Films with (11-20) faces compared by band gap and ionisation energy

The following table collects calculated band gap and ionisation energy for 13 films with (11-20) faces. We obtain them with PBE in VASP 6.6.1.

| crystal | crystal structure | film | band gap (eV) | ionisation energy (eV) |
|---|---|---|---|---|
| Ga2AsN(11-20) | R3m | 5.4 Å | 0.334 | 4.9 |
| Mg2ZnCdO4(11-20) | P3m1 | 5.0 Å | 1.740 | 5.6 |
| MgSnTeC(11-20) | – | 8 Å, Te at the surface | 0.206 | 4.5 |
| InP(11-20) | wurtzite | 14.7 Å | 1.038 | 5.2 |
| Si2GeSn(11-20) | P3m1 | 4.1 Å, H-capped | 2.705 | 5.5 |
| TiZnO3(11-20) | R3c | 5.1 Å | 2.672 | 6.6 |
| AuGe2SbTe5(11-20) | P3m1 | 4.2 Å | 0.297 | 4.3 |
| CaZn2Sb2(11-20) | P-3m1 | 6.7 Å | 0.530 | 4.1 |
| In2SbAs(11-20) | P3m1 | 4.5 Å | 1.572 | 5.1 |
| LiAlO2(11-20) | R-3m | 5.7 Å | 3.505 | 6.0 |
| YSc2AlN4(11-20) | R3m | 4.8 Å | 1.149 | 3.5 |
| ZnO(11-20) | wurtzite | 6.6 Å | 1.434 | 6.1 |
| Ga5As3P2(11-20) | R3m | 4.0 Å | 1.683 | 5.4 |

The smallest band gap belongs to MgSnTeC(11-20) (0.206 eV), the largest band gap to LiAlO2(11-20) (3.505 eV). The ionisation energy and the band gap tend to rise together: a higher ionisation energy usually comes with a larger band gap.

The tendency does not hold for Ga2AsN(11-20) and YSc2AlN4(11-20). Although Ga2AsN(11-20) has a higher ionisation energy (4.9 eV against 3.5 eV), its band gap is smaller than that of YSc2AlN4(11-20) (0.334 eV against 1.149 eV). The mean band gap is 2.338 eV among the 4 crystals that contain oxygen, compared with 1.057 eV among the others.